Films that contain platinum, calculated mean nearest-neighbour distance and surface energy

Each row gives mean nearest-neighbour distance and surface energy for one of 9 films that contain platinum. The numbers were calculated with PET-OMAD-S, using UPET 0.3.1.

```
crystal         crystal structure    film  mean nearest-neighbour distance (Å)  surface energy (J/m²)
HgPt3(111)             Cu3Au type   4.6 Å                                 2.71                   1.19
VPt2(001)                    Immm  12.6 Å                                 2.66                   2.34
SrPtAs(11-20)            P6_3/mmc   4.2 Å                                 2.61                   0.83
BaPtGe(001)                 P2_13   6.7 Å                                 2.61                   0.88
PtRu3(111)             Cu3Au type   6.6 Å                                 2.59                   2.34
PdPtTe2(11-20)                R3m   6.0 Å                                 2.59                   0.60
Cu3AgPt2(010)                Amm2   3.7 Å                                 2.48                   1.72
TiPtSi2(010)               P2_1/m   5.6 Å                                 2.43                   1.86
PtIrSi2(100)               Pmn2_1   7.1 Å                                 2.34                   2.05
```

We see no clear pattern between surface energy and mean nearest-neighbour distance in this set.